We calculated change in volume per atom, substitution energy and distance to the site's neighbours for 16 point defects in crystals that contain iridium. The method was PET-OMat-S, and the program was UPET.

| crystal | crystal structure | defect | change in volume (%) | substitution energy (eV) | mean distance to neighbours (Å) |
|---|---|---|---|---|---|
| NbIr | P4/mmm | V-doped, cell of 32 atoms | −0.75 | 0.111 | 2.78 |
| YIr2 | cubic Laves | Ni-doped, cell of 24 atoms | −0.98 | 0.390 | 2.63 |
| BaIn9Ir2 | P6/mmm | Ru-doped, cell of 24 atoms | −0.36 | 0.283 | 2.81 |
| Ga3In5Ir4 | P-43m | Sn-doped, cell of 24 atoms | 1.32 | −0.036 | 2.74 |
| Ir | fcc | Mn-doped, cell of 27 atoms | −0.65 | −0.704 | 2.71 |
| Nb3Ir | Pm-3n | Au-doped, cell of 32 atoms | 0.52 | 1.399 | 2.93 |
| LaGa2PtIr | Cmme | Au-doped, cell of 30 atoms | 0.50 | 0.800 | 2.63 |
| PtIrMo6 | Pm-3 | Au-doped, cell of 32 atoms | 0.55 | 1.070 | 2.83 |
| IrO2 | P4_2/mnm | Be-doped, cell of 24 atoms | −3.28 | −2.432 | 1.91 |
| Al3Ir | P6_3/mmc | Cu-doped, cell of 48 atoms | −0.54 | −0.347 | 2.71 |
| Ir3W | P6_3/mmc | Ni-doped, cell of 24 atoms | −0.84 | 0.469 | 2.73 |
| Pt3IrSi4 | Pm | Ni-doped, cell of 32 atoms | −0.88 | 0.682 | 2.61 |
| HfIr3 | Cu3Au type | Zr-doped, cell of 32 atoms | 0.11 | 0.217 | 2.81 |
| AlIr | CsCl type | Mn-doped, cell of 32 atoms | −0.87 | 1.067 | 2.52 |
| CrIr3 | Cu3Au type | Ru-doped, cell of 32 atoms | −0.11 | 0.293 | 2.69 |
| Zn11Ir2 | I-43m | Fe-doped, cell of 26 atoms | −0.95 | 1.114 | 2.62 |

On the whole, the change in volume per atom follows the distance to the site's neighbours upward. V-doped NbIr and Au-doped LaGa2PtIr go against the tendency. The distance to the site's neighbours is larger for V-doped NbIr, at 2.78 Å against 2.63 Å. Its change in volume per atom is still smaller, at −0.75 % against 0.50 %. Of all entries, Sn-doped Ga3In5Ir4 has the largest change in volume per atom (1.32 %). Be-doped IrO2 has the smallest (−3.28 %). With a distance to the site's neighbours of 2.74 Å, Sn-doped Ga3In5Ir4 nearly matches Ni-doped Ir3W at 2.73 Å. The change in volume per atom is 1.32 % for Sn-doped Ga3In5Ir4 but −0.84 % for Ni-doped Ir3W.